### Point defects in crystals that contain phosphorus: gap between filled and empty levels and maximum atomic spin moment

The table below lists the gap between filled and empty levels and maximum atomic spin moment of 15 point defects in crystals that contain phosphorus, all calculated with r2SCAN in the unnamed code. The geometries used here come from an earlier relaxation with PBEsol.

| crystal | crystal structure | defect | gap between filled and empty levels (eV) | max. spin moment of an atom (μB) |
|---|---|---|---|---|
| KMgP | P4/nmm | K vacancy, cell of 23 atoms | 0.0 | 0.106 |
| Ti3Ag2P6TeO24 | R3 | P vacancy (site 2 of 2), cell of 35 atoms | 0.1 | 0.360 |
| Al2AsP | Cm | 8.33% Sn | 0.2 | 0.118 |
| B3Sb2P | P3m1 | P vacancy, +1% biaxial strain in the (0001) plane, cell of 53 atoms | 0.0 | 0.235 |
| Li3P | P6_3/mmc | Si-doped, +2% biaxial strain in the (0001) plane, cell of 72 atoms | 0.0 | 0.188 |
| AlPO4 | I-4 | P vacancy, −1% biaxial strain in the (001) plane, cell of 47 atoms | 1.8 | 1.066 |
| Al2In3P5 | Imm2 | P vacancy (site 1 of 3), cell of 29 atoms | 0.2 | 0.103 |
| Ag5PS4Cl2 | Amm2 | Sb-doped, cell of 36 atoms | 0.2 | 0.161 |
| GaIn3P4 | Amm2 | Ti-doped, cell of 32 atoms | 0.2 | 0.663 |
| RuP4 | P-1 | Ru-on-P antisite (site 1 of 6), cell of 30 atoms | 0.5 | 0.474 |
| Al4Ga4As5P3 | Pm | Al vacancy (site 4 of 4), cell of 31 atoms | 0.0 | 0.238 |
| K4ZnP2 | R-3m | Ag-doped, +3% biaxial strain in the (0001) plane, cell of 28 atoms | 0.0 | 0.165 |
| NaLiAsPN4 | I-4 | S-doped, cell of 32 atoms | 0.5 | 0.164 |
| Na4TiP2O9 | Cmme | Cd-doped, cell of 32 atoms | 0.0 | 0.366 |
| AlGa2SbP2 | Imm2 | Fe-doped, −2.25% biaxial strain in the (001) plane, cell of 30 atoms | 0.0 | 2.535 |

The maximum atomic spin moment is largest for Fe-doped AlGa2SbP2, at 2.535 μB, and smallest for the P vacancy in Al2In3P5, at 0.103 μB. Comparing the gap between filled and empty levels with the maximum atomic spin moment row by row, no consistent pattern shows up.